**Computed band gap, surface energy relative to the bulk and H2 and electron affinity for films that contain silicon**

You'll find 9 films that contain silicon listed below together with their band gap, surface energy relative to the bulk and H2 and electron affinity, each calculated with r2SCAN using VASP 6.6.1.

| crystal | crystal structure | film | band gap (eV) | surface energy against bulk and H2 (J/m²) | electron affinity (eV) |
|---|---|---|---|---|---|
| SiC(10-10) | wurtzite | 16.0 Å, H-capped | 2.91 | 0.02 | 2.187 |
| SiGe(010) | Cm | 3.9 Å, H-capped | 2.30 | 0.22 | 2.842 |
| Si3Ge2Sn(11-20) | P3m1 | 4.0 Å, H-capped | 2.30 | 0.19 | 2.850 |
| SiGe2(100) | C2/m | 5.9 Å, H-capped | 1.75 | 0.24 | 2.950 |
| SiGe3(11-20) | R3m | 6.0 Å, H-capped | 1.73 | 0.28 | 3.034 |
| Si2Ge(11-20) | P3m1 | 7.8 Å, H-capped | 1.46 | 0.19 | 3.309 |
| Si2Sn(100) | I-4m2 | 8.2 Å, H-capped | 1.00 | 0.20 | 3.615 |
| SiSn(010) | Imm2 | 11.1 Å, H-capped | 0.93 | 0.23 | 3.786 |
| Si3Sn(100) | P2/m | 17.1 Å, H-capped | 0.54 | 0.24 | 3.926 |

There is a general tendency for the band gap to be smaller where the electron affinity is larger. The electron affinity is largest for Si3Sn(100), at 3.926 eV, and smallest for SiC(10-10), at 2.187 eV.